The table below gives the maximum gap near the Fermi level and maximum atomic spin moment of 16 point defects in crystals that contain silicon. All values come from AM05 calculations carried out in SIESTA. The crystal structures used here come from an earlier relaxation with PBEsol.

| crystal | crystal structure | defect | max. gap near the Fermi level (eV) | max. spin moment of an atom (μB) |
|---|---|---|---|---|
| Y2SiGeO7 | Cm | Si vacancy, cell of 54 atoms | 3.3 | 1.10 |
| CaFeSi2O6 | C2/c | 4.17% N | 0.6 | 3.75 |
| ZrHfSi2O8 | I-4m2 | Bi-doped, cell of 36 atoms | 2.8 | 0.27 |
| SiGe2SnO8 | Cmmm | Ge vacancy, cell of 23 atoms | 1.7 | 0.54 |
| HfSiO4 | F-43m | Si vacancy, cell of 23 atoms | 3.4 | 1.15 |
| Ge2SiN4 | P2_1/m | Ge vacancy (site 2 of 2), cell of 27 atoms | 2.4 | 0.77 |
| Al2SiO5 | Pnma | Al vacancy (4-fold site), cell of 31 atoms | 4.7 | 0.77 |
| SiO2 | C2/c | 8.33% N | 4.3 | 0.70 |
| AlCuSi2O6 | C2/c | Ge-doped, cell of 40 atoms | 1.5 | 0.38 |
| SnSiO4 | Cmmm | N-doped, +0.8% biaxial strain in the (001) plane, cell of 24 atoms | 1.2 | 0.62 |
| SiGeO4 | Cmmm | 12.5% N, +2% biaxial strain in the (001) plane | 1.1 | 0.80 |
| YNbSi2O8 | I-4 | P-doped, cell of 24 atoms | 1.4 | 0.59 |
| MgZnSiO4 | Imma | Sb-doped, cell of 28 atoms | 1.0 | 0.48 |
| Si3N4 | P6_3/m | N interstitial, cell of 29 atoms | 2.0 | 0.43 |
| SiGe | zinc blende | Si vacancy, cell of 53 atoms | 0.2 | 0.00 |
| Si3Ge3N8 | Pm | 6.25% Se | 1.5 | 0.30 |

Among these crystals, the Al vacancy in Al2SiO5 has the largest maximum gap near the Fermi level, 4.7 eV, and the Si vacancy in SiGe the smallest, 0.2 eV. We find no clear connection between the maximum atomic spin moment and the maximum gap near the Fermi level of these crystals.